## Results for crystals that contain iridium: volume per atom and density

Calculations with PBE in VASP 6.6.1 yield the volume per atom and density for 10 crystals that contain iridium. These values make up the table. The mean atomic mass in the table comes from the chemical formula, not from the calculations.

| crystal | mean atomic mass (u) | volume per atom (Å³) | density (g/cm³) |
|---|---|---|---|
| IrAs7 (P6/mmm) | 89.6 | 31.58 | 4.7 |
| IrBi (zinc blende) | 200.6 | 28.89 | 11.5 |
| Na4CdIr (F-43m) | 66.1 | 21.46 | 5.1 |
| IrSe4 (Cmmm) | 101.6 | 21.41 | 7.9 |
| Ir2Mo3 (Pm-3m) | 134.5 | 20.21 | 11.0 |
| IrSe2 (fluorite) | 116.7 | 19.41 | 10.0 |
| Al4Ir (Im-3m) | 60.0 | 19.19 | 5.2 |
| IrS (zinc blende) | 112.1 | 18.40 | 10.1 |
| LaCuIr4 (F-43m) | 161.9 | 17.80 | 15.1 |
| IrC3 (Im-3m) | 57.1 | 8.96 | 10.6 |

The density ranges from 4.7 g/cm³ for IrAs7 to 15.1 g/cm³ for LaCuIr4. The mean atomic mass and the density mostly rise together in this table. Compare IrAs7 with IrC3. The mean atomic mass is 89.6 u for IrAs7 and 57.1 u for IrC3. The density, however, is 4.7 g/cm³ for IrAs7 and 10.6 g/cm³ for IrC3, so it is lower for IrAs7. The atoms in IrAs7 are heavier than those in IrC3. They also occupy more room, 31.58 Å³ per atom against 8.96 Å³. The volume difference is the larger effect, and it makes IrAs7 the less dense crystal.